**Calculated mean nearest-neighbour distance and in-plane Young's modulus of single layers**

Listed below are 6 single layers with their mean nearest-neighbour distance and in-plane Young's modulus, all calculated with SevenNet-l3i5 using SevenNet 0.13.0.

| crystal | mean nearest-neighbour distance (Å) | in-plane Young's modulus (N/m) |
|---|---|---|
| TaSe2 | 2.61 | 55.6 |
| PtTe2 | 2.71 | 18.7 |
| WTe2 | 2.74 | 42.1 |
| SiTe2 | 2.73 | 32.2 |
| ZrHf2Se6 | 2.69 | 52.0 |
| MnI2 | 2.92 | 15.5 |

Most crystals with a larger mean nearest-neighbour distance show a lower in-plane Young's modulus. An exception appears when WTe2 is compared with PtTe2. With a mean nearest-neighbour distance of 2.74 Å against 2.71 Å, WTe2 has the larger mean nearest-neighbour distance, while its in-plane Young's modulus (42.1 N/m) is higher than that of PtTe2 (18.7 N/m). The values of mean nearest-neighbour distance span from 2.92 Å for MnI2 down to 2.61 Å for TaSe2.